Crystals of space group P3m1: mean nearest-neighbour distance and density

This table covers 14 crystals of space group P3m1. It gives their mean nearest-neighbour distance and density, calculated with rev-vdW-DF2. The program was VASP 6.6.1. The mass column needs no calculation. The formula fixes it.

| crystal | mean atomic mass (u) | mean nearest-neighbour distance (Å) | density (g/cm³) |
|---|---|---|---|
| MgGe2SnO5 | 41 | 2.0379 | 4.545 |
| Zr3Si3Ge2C4 | 46 | 2.1022 | 4.797 |
| NbSi7Ge4C4 | 39 | 2.1270 | 4.372 |
| W3MoSeS7 | 79 | 2.4263 | 7.209 |
| TaMo3Se3S5 | 72 | 2.4704 | 6.254 |
| NbW3Se6S2 | 99 | 2.5188 | 8.114 |
| SiPI | 62 | 2.5441 | 4.289 |
| TaNbTe2S2 | 99 | 2.5871 | 7.090 |
| ZrHf3Se4S4 | 89 | 2.6023 | 6.231 |
| ZrPt3Te3Se5 | 121 | 2.6427 | 8.486 |
| ZrReSnSe6 | 97 | 2.6526 | 6.748 |
| SnSeS | 77 | 2.6572 | 5.162 |
| W4Te7S | 138 | 2.6874 | 9.420 |
| GaInBiCl | 107 | 2.7830 | 5.936 |

- The mean nearest-neighbour distance ranges from 2.0379 Å for MgGe2SnO5 to 2.7830 Å for GaInBiCl.
- In most cases a higher mean atomic mass goes with a larger mean nearest-neighbour distance. This is a tendency, not a law.
- Compare NbW3Se6S2 and SnSeS. The mean atomic mass of NbW3Se6S2 is higher: 99 u against 77 u. But its mean nearest-neighbour distance is smaller: 2.5188 Å against 2.6572 Å.
- The tendency also fails for W3MoSeS7 compared with SiPI. W3MoSeS7 has the higher mean atomic mass (79 u against 62 u). Its mean nearest-neighbour distance is nevertheless smaller (2.4263 Å against 2.5441 Å).